### Worked example with crystals that contain silver: density, formation energy, volume per atom and Fermi velocity

Below you will find 8 crystals that contain silver. Their density, formation energy, volume per atom and Fermi velocity were calculated with PBE, and VASP 6.6.1 was the program used.

```json
[
  {"crystal": "AlAgTe2 (R3m)", "density (g/cm³)": 5.046, "formation energy (eV/atom)": -0.25, "volume per atom (Å³)": 32.09, "mean Fermi velocity (×10⁵ m/s)": 3.0},
  {"crystal": "AgSbTe2 (R-3m)", "density (g/cm³)": 7.035, "formation energy (eV/atom)": -0.09, "volume per atom (Å³)": 28.61, "mean Fermi velocity (×10⁵ m/s)": 6.3},
  {"crystal": "AgAu (CsCl type)", "density (g/cm³)": 14.045, "formation energy (eV/atom)": -0.02, "volume per atom (Å³)": 18.02, "mean Fermi velocity (×10⁵ m/s)": 12.9},
  {"crystal": "InAg (P3m1)", "density (g/cm³)": 8.419, "formation energy (eV/atom)": 0.05, "volume per atom (Å³)": 21.96, "mean Fermi velocity (×10⁵ m/s)": 10.2},
  {"crystal": "NiCu2Ag (P4mm)", "density (g/cm³)": 9.279, "formation energy (eV/atom)": 0.11, "volume per atom (Å³)": 13.14, "mean Fermi velocity (×10⁵ m/s)": 4.7},
  {"crystal": "NiCu2Ag (R3m)", "density (g/cm³)": 9.203, "formation energy (eV/atom)": 0.13, "volume per atom (Å³)": 13.25, "mean Fermi velocity (×10⁵ m/s)": 5.2},
  {"crystal": "In2Ag (P6/mmm)", "density (g/cm³)": 7.711, "formation energy (eV/atom)": 0.14, "volume per atom (Å³)": 24.23, "mean Fermi velocity (×10⁵ m/s)": 11.2},
  {"crystal": "CoAg2Sb (Heusler)", "density (g/cm³)": 9.112, "formation energy (eV/atom)": 0.46, "volume per atom (Å³)": 18.06, "mean Fermi velocity (×10⁵ m/s)": 1.7}
]
```

Among these crystals, AlAgTe2 has the largest volume per atom (32.09 Å³). The smallest value, 13.14 Å³, is found for NiCu2Ag (P4mm). Next, compare volume per atom and density. In this table, a larger volume per atom usually goes along with a lower density.

Looking closely, AgAu and NiCu2Ag (P4mm) do not fit the pattern. The volume per atom is 18.02 Å³ for AgAu and 13.14 Å³ for NiCu2Ag (P4mm), while the density is 14.045 g/cm³ for AgAu and 9.279 g/cm³ for NiCu2Ag (P4mm), so the density of AgAu is higher. AgAu has the larger volume per atom, yet it is the denser of the two. The reason is that its atoms are heavier on average: 152 u against 73 u for NiCu2Ag (P4mm). Density is mean atomic mass divided by volume per atom, so the heavier atoms of AgAu more than make up for the extra room. Look at AgAu next to CoAg2Sb. Both have about the same volume per atom (18.02 Å³ against 18.06 Å³), but the density is 14.045 g/cm³ for AgAu and 9.112 g/cm³ for CoAg2Sb.